The formation energy and band gap of crystals of space group P4/mmm that contain oxygen

Listed below are the formation energy and band gap of 10 crystals of space group P4/mmm that contain oxygen, as calculated in SIESTA 5.4.2 with PW91. It should be kept in mind that the mean atomic mass follows from the formula and is therefore not an outcome of the calculations.

| crystal | formation energy (eV/atom) | mean atomic mass (u) | band gap (eV) |
|---|---|---|---|
| Sr2ZrHfO6 | −3.4454 | 54 | 3.341 |
| Sr2ZrSnO6 | −2.8030 | 48 | 1.925 |
| SrTi2PbO6 | −2.8934 | 49 | 1.840 |
| Ba2ZrSnO6 | −2.9439 | 58 | 1.590 |
| BaTi2PbO6 | −2.8653 | 54 | 1.584 |
| BaAl2PbO6 | −2.2463 | 49 | 0.000 |
| Sr2TiPbO6 | −2.4354 | 53 | 0.000 |
| LiScNb2O6 | −2.5878 | 33 | 0.000 |
| Ba2SnPbO6 | −2.0444 | 70 | 0.000 |
| Sr2TaBiO6 | −2.3857 | 66 | 0.000 |

A tendency can be observed for the formation energy to be lower in crystals whose band gap is larger, though not without exceptions. Sr2ZrSnO6 departs from this tendency: its band gap is larger than that of Ba2ZrSnO6 (1.925 eV against 1.590 eV), yet its formation energy is higher (−2.8030 eV/atom against −2.9439 eV/atom). Among the 3 crystals that contain zirconium, the band gap averages 2.285 eV, whereas the remaining crystals average 0.489 eV.